**Results for crystals of space group P6/mmm: mean nearest-neighbour distance, elastic constant C11 and Debye temperature**

The table lists the mean nearest-neighbour distance, elastic constant C11 and Debye temperature of 11 crystals of space group P6/mmm, calculated with SevenNet-0 in SevenNet.

| crystal | mean nearest-neighbour distance (Å) | C11 (GPa) | elastic Debye temperature (K) |
|---|---|---|---|
| ThNi2H2 | 1.913 | 220 | 258 |
| ThCo2H2 | 2.032 | 164 | 225 |
| ScTi6Sn6 | 2.899 | 109 | 238 |
| NbFe6Si6 | 2.396 | 288 | 434 |
| Mn3ZnGe2 | 2.478 | 76 | 295 |
| TaCo6Ge6 | 2.455 | 224 | 300 |
| ThCu2H2 | 2.105 | 177 | 267 |
| RbSrAu10 | 2.935 | 90 | 137 |
| CrB2 | 1.901 | 431 | 482 |
| TiB2 | 1.963 | 464 | 899 |
| CdFe | 2.681 | 84 | 211 |

The Debye temperature mostly rose with the elastic constant C11 across the table. Against this, ThCo2H2 had a higher elastic constant C11 than Mn3ZnGe2 (164 GPa and 76 GPa), while its Debye temperature was lower (225 K and 295 K). Across the table, the elastic constant C11 ranged from 76 GPa for Mn3ZnGe2 to 464 GPa for TiB2.